## Computed density and degree of spin polarisation near the Fermi level for elemental crystals

This brief records the density and degree of spin polarisation near the Fermi level calculated for 7 elemental crystals. All values came from AM05 calculations run in VASP 6.6.1.

| crystal | structure | density (g/cm³) | degree of spin polarisation (%) |
|---|---|---|---|
| Co | hcp | 9.51 | 62 |
| Co | fcc | 9.49 | 73 |
| Fe | fcc | 9.43 | 7 |
| Ni | fcc | 9.42 | 80 |
| Ni | I4/mmm | 9.34 | 68 |
| Co | bcc | 9.31 | 82 |
| Ti | Pm-3n | 4.75 | 14 |

Sorting by the density did not bring the degree of spin polarisation near the Fermi level into any clear order here. Across the table, the degree of spin polarisation near the Fermi level ranged from 7 % for Fe to 82 % for Co (bcc).